**Overview of longitudinal speed of sound, elastic constant C12 and refractive index in crystals that contain phosphorus**

For 15 crystals that contain phosphorus, we calculated the longitudinal speed of sound, elastic constant C12 and refractive index with PBEsol in VASP, and the results are collected below.

| crystal | longitudinal speed of sound (km/s) | C12 (GPa) | long-wavelength refractive index |
|---|---|---|---|
| Ga4AsP3 (P-4m2) | 5.76 | 28.8 | 3.4 |
| AlGa2InP4 (P-4m2) | 5.97 | 31.8 | 3.2 |
| Al2Ga3InP6 (P-4m2) | 6.22 | 32.5 | 3.2 |
| Al4GaAs3P2 (I-4m2) | 6.17 | 31.0 | 3.1 |
| Al2GaAsP2 (P3m1) | 6.44 | 50.3 | 3.1 |
| BP (wurtzite) | 11.37 | 63.0 | 3.0 |
| Al5As4P (R3m) | 6.12 | 48.2 | 3.0 |
| CuPN2 (I-42d) | 8.24 | 165.1 | 2.6 |
| AgPN2 (I-42d) | 7.00 | 129.8 | 2.5 |
| KMgP (P4/nmm) | 5.36 | 8.9 | 2.5 |
| Na2CuPS4 (I-4) | 4.24 | 30.8 | 2.4 |
| Ca3PCl3 (Pm-3m) | 5.84 | 13.5 | 2.2 |
| LuPO4 (I4_1/amd) | 6.23 | 32.8 | 1.8 |
| ScPO4 (I-4) | 6.61 | 38.0 | 1.5 |
| RbPF6 (R-3) | 2.75 | 6.6 | 1.4 |

Crystals with a higher elastic constant C12 mostly show a higher longitudinal speed of sound as well, with some exceptions. This does not hold for Al5As4P and Al2Ga3InP6. The elastic constant C12 of Al5As4P is higher (48.2 GPa against 32.5 GPa), but its longitudinal speed of sound of 6.12 km/s is lower than the 6.22 km/s of Al2Ga3InP6. The elastic constant C12 ranges from 6.6 GPa for RbPF6 up to 165.1 GPa for CuPN2.